**Calculated density and mean nearest-neighbour distance, crystals of space group P4/mmm**

For 14 crystals of space group P4/mmm, the density and mean nearest-neighbour distance were calculated with PW91 using Quantum ESPRESSO. The results are tabulated below. Mean atomic masses were taken from the formulas, not from the calculations.

```
crystal,density (g/cm³),mean atomic mass (u),mean nearest-neighbour distance (Å)
ZrVC2,6.2,41.5,2.21
HfTiCN,9.5,63.1,2.22
ZrSiC2,5.2,35.8,2.24
ZrNbN2,7.7,53.0,2.25
YAlN2,4.9,36.0,2.30
YGaN2,6.0,46.7,2.33
PdIr,16.7,149.3,2.75
TaW2Mo,16.3,161.1,2.78
TiTaW2,15.0,149.1,2.78
TaNbW2,15.7,160.4,2.80
La2PN,5.7,80.7,2.86
TiIn,7.0,81.3,3.00
SnPbTeS,6.6,121.4,3.11
Pb2TeS,7.6,143.5,3.16
```

Crystals with a higher density mostly had a higher mean atomic mass as well. Against this tendency, the mean atomic mass of HfTiCN (63.1 u) was lower than that of SnPbTeS (121.4 u), even though HfTiCN had the higher density (9.5 g/cm³ against 6.6 g/cm³).

The volume per atom of SnPbTeS was 30.6 Å³, that of HfTiCN 11.1 Å³. This larger volume outweighed the heavier atoms of SnPbTeS, so SnPbTeS came out less dense. Density being mean atomic mass over volume per atom, nothing else was needed to explain it. ZrVC2 and La2PN also went against the trend. ZrVC2 had the higher density of the two (6.2 g/cm³ against 5.7 g/cm³), but its mean atomic mass was lower, at 41.5 u against 80.7 u for La2PN. Although the atoms of La2PN were heavier on average, it was the less dense of the two. Its volume per atom was 23.6 Å³, compared with 11.1 Å³ for ZrVC2, and density is mean atomic mass divided by volume per atom. That explained it fully. The density was highest for PdIr (16.7 g/cm³) and lowest for YAlN2 (4.9 g/cm³). The density of ZrNbN2 (7.7 g/cm³) was close to that of Pb2TeS (7.6 g/cm³). Their mean atomic mass still differed clearly, at 53.0 u against 143.5 u.